Calculations with PBEsol, run in Quantum ESPRESSO, supply the maximum zone-centre phonon frequency without LO shift and density of the 7 crystals of space group P6_3/mmc in the table.

```
crystal  max. phonon at Γ, no LO shift (cm⁻¹)  density (g/cm³)
GaAgO2                                  686.6             7.28
LiNbS2                                  461.3             4.44
YN                                      438.0             5.10
CsCaBr3                                 281.6             3.78
AgBiO2                                  600.5             7.98
LiNbO2                                  705.7             5.82
LiAuTe                                  204.3             8.06
```

CsCaBr3 has the lowest density of the set and LiAuTe the highest, with 3.78 g/cm³ and 8.06 g/cm³. The maximum zone-centre phonon frequency without LO shift varies from crystal to crystal without any evident link to the density. The 3 crystals that contain oxygen have a mean density of 7.03 g/cm³, the others one of 5.34 g/cm³. With almost equal density (7.98 g/cm³ for AgBiO2, 8.06 g/cm³ for LiAuTe), the two crystals still reach quite different values of maximum zone-centre phonon frequency without LO shift, 600.5 cm⁻¹ and 204.3 cm⁻¹.